Below, the table shows the volume per atom, density of states near the Fermi level and net spin moment per atom of 9 crystals of two elements, as we calculate them with PBEsol in the unnamed code. We obtain the mean atomic mass from the formula, not from the calculations.

```
crystal,volume per atom (Å³),DOS within 0.2 eV of the Fermi level (states/eV per atom),mean atomic mass (u),net moment per atom (μB)
VPt (CsCl type),14.6,1.738,123.01,1.0
Ni2Pt (I4/mmm),12.1,1.575,104.16,0.5
FeSn (P6/mmm),17.1,0.891,87.28,0.8
NiAg (I4_1/amd),13.5,1.216,83.28,0.1
GdFe5 (P6/mmm),13.5,0.919,72.75,2.6
CrNi3 (Fm-3m),10.7,1.114,57.02,0.4
ScFe2 (cubic Laves),13.3,0.716,52.22,0.8
MnS (rock salt),15.1,0.625,43.50,2.1
Cu2F3 (R-3c),11.5,0.840,36.82,0.2
```

The density of states near the Fermi level and the mean atomic mass mostly rise together: a higher density of states near the Fermi level usually comes with a higher mean atomic mass. Compared with FeSn, CrNi3 goes against the trend. It has a higher density of states near the Fermi level, 1.114 states/eV per atom instead of 0.891 states/eV per atom, and still its mean atomic mass of 57.02 u is lower than the 87.28 u of FeSn. The density of states near the Fermi level ranges from 0.625 states/eV per atom for MnS up to 1.738 states/eV per atom for VPt.